Calculated minimum direct gap, elastic constant C11, shear modulus and elastic constant C12 for 11 crystals that contain oxygen. Method: r2SCAN+rVV10. Code: unnamed code.

| crystal | structure | minimum direct gap (eV) | C11 (GPa) | shear modulus (GPa) | C12 (GPa) |
|---|---|---|---|---|---|
| WMoO4 | P-6m2 | 1.46 | 544.50 | 65.37 | 191.62 |
| CaHfAl2O6 | P4/mmm | 3.38 | 421.08 | 152.06 | 133.65 |
| MgZnGe2O6 | R3 | 3.95 | 387.60 | 91.21 | 159.55 |
| Sr2HfGeO6 | Fm-3m | 5.38 | 352.46 | 116.51 | 112.72 |
| Ca2ZrTiO6 | P4/mmm | 3.00 | 315.90 | 102.23 | 148.65 |
| SrO2 | I4/mmm | 3.41 | 182.85 | 51.75 | 74.82 |
| BaO2 | I4/mmm | 2.63 | 142.76 | 41.60 | 76.64 |
| Ca4Sb2O | I4/mmm | 1.51 | 115.77 | 38.05 | 26.27 |
| AgAu3O2 | R-3m | 1.36 | 99.12 | 6.57 | 73.06 |
| PbSb2O6 | R3 | 2.10 | 90.35 | 38.81 | 36.80 |
| BaHgO2 | R-3m | 3.00 | 64.18 | 8.84 | 34.45 |

Minimum direct gap runs from 1.36 eV for AgAu3O2 up to 5.38 eV for Sr2HfGeO6. Trend: larger minimum direct gap, higher shear modulus. It holds for most rows, not all.

Compare BaHgO2 and WMoO4. BaHgO2 has the larger minimum direct gap, 3.00 eV against 1.46 eV. But its shear modulus is lower, 8.84 GPa against 65.37 GPa. Close in minimum direct gap, not in shear modulus. CaHfAl2O6: 3.38 eV and 152.06 GPa. SrO2: 3.41 eV and 51.75 GPa.

These calculations do not show whether all of these crystals can be made. Some exist only on paper.